The table lists Fermi velocities for 11 crystals that contain aluminium, calculated at the vdW-DF level with SIESTA. Before these calculations, all structures had been relaxed with PBE. Unlike the other columns, the mean atomic mass follows directly from the formula.

| crystal | structure | mean Fermi velocity (×10⁵ m/s) | mean atomic mass (u) |
|---|---|---|---|
| AlFe2W | Heusler | 1.8 | 80.6 |
| VAl3 | I4/mmm | 2.1 | 33.0 |
| ZrAl | WC type | 3.5 | 59.1 |
| Al2CoIr | P4/mmm | 4.2 | 76.3 |
| Al2RhIr | P4/mmm | 4.5 | 87.3 |
| AlInSbN | P3m1 | 4.5 | 69.4 |
| Al2CoRu | Heusler | 4.9 | 53.5 |
| Al2NiAg | C2/m | 6.7 | 55.1 |
| Al2CuIr | P4/mmm | 7.1 | 77.4 |
| Al2PtIr | P4/mmm | 8.3 | 110.3 |
| AlGaSbN | P3m1 | 8.6 | 58.1 |

The table gives no sign of a systematic relation between mean atomic mass and Fermi velocity. Among these crystals, the highest Fermi velocity belongs to AlGaSbN and the lowest Fermi velocity to AlFe2W. The mean atomic mass barely separates ZrAl (59.1 u) from AlGaSbN (58.1 u). The Fermi velocity does: 3.5 ×10⁵ m/s against 8.6 ×10⁵ m/s.